### Table: band gap, maximum zone-centre phonon frequency without LO shift, minimum optical phonon frequency and lattice parameter a for crystals of space group P-4m2 that contain bromine

Here we collect 6 crystals of space group P-4m2 that contain bromine and their band gap, maximum zone-centre phonon frequency without LO shift, minimum optical phonon frequency and lattice parameter a. Every value was calculated with PBE+D3(BJ), using VASP 6.6.1.

```
crystal,band gap (eV),"max. phonon at Γ, no LO shift (cm⁻¹)",min. optical phonon at Γ (cm⁻¹),a (Å)
CuHgBr2,0.0,144.04,-74.19,3.992
CuAgBr2,0.7,156.43,-52.67,4.036
CuAuBr2,0.3,158.39,-84.26,3.851
CdHgI2Br2,1.2,167.89,10.54,4.315
LiAlBr4,0.7,317.60,10.13,4.330
LiCuBr2,1.8,341.16,75.87,4.127
```

The largest lattice parameter a in the table belongs to LiAlBr4 (4.330 Å), the smallest lattice parameter a to CuAuBr2 (3.851 Å). There is a rough trend that the minimum optical phonon frequency is higher where the lattice parameter a is larger. LiAlBr4 and LiCuBr2 do not follow this. The lattice parameter a of LiAlBr4 is larger (4.330 Å versus 4.127 Å), but its minimum optical phonon frequency of 10.13 cm⁻¹ is lower than the 75.87 cm⁻¹ of LiCuBr2. If you see a negative frequency in the phonon table, that is an imaginary mode, and it means the structure is not stable in the form given here.